## Crystals of space group P-6 compared by formation energies

For 10 crystals of space group P-6, the formation energies shown below come from calculations with PBEsol, run in Quantum ESPRESSO. Unlike the other columns, the mean atomic mass needs no calculation, since the formula alone fixes it.

| crystal | formation energy (eV/atom) | mean atomic mass (u) |
|---|---|---|
| Ta4NbVN6 | -1.34 | 79.3 |
| Ta2NbV3N6 | -1.29 | 57.6 |
| Zr2HfW3N6 | -1.24 | 83.0 |
| Ba2CuS3 | -1.11 | 72.4 |
| Ba2CuSe3 | -1.00 | 95.9 |
| Ba2CuTe3 | -0.74 | 120.2 |
| Nb3B3N8 | -0.63 | 30.2 |
| Na3Sc3Ga2N6 | -0.60 | 30.5 |
| Pt4SiGe | -0.52 | 146.8 |
| NbRuN2 | -0.48 | 55.5 |

NbRuN2 tops the list for formation energy with -0.48 eV/atom, while Ta4NbVN6 comes last with -1.34 eV/atom. Knowing the formation energy of a crystal here says little about its mean atomic mass. The formation energy climbs steadily along Ba2CuS3 -1.11 eV/atom, Ba2CuSe3 -1.00 eV/atom, Ba2CuTe3 -0.74 eV/atom, where one element is swapped for the next one down its group.

Not every crystal listed here is guaranteed to be makeable. Calculations of this kind cannot settle that, and some exist only on paper.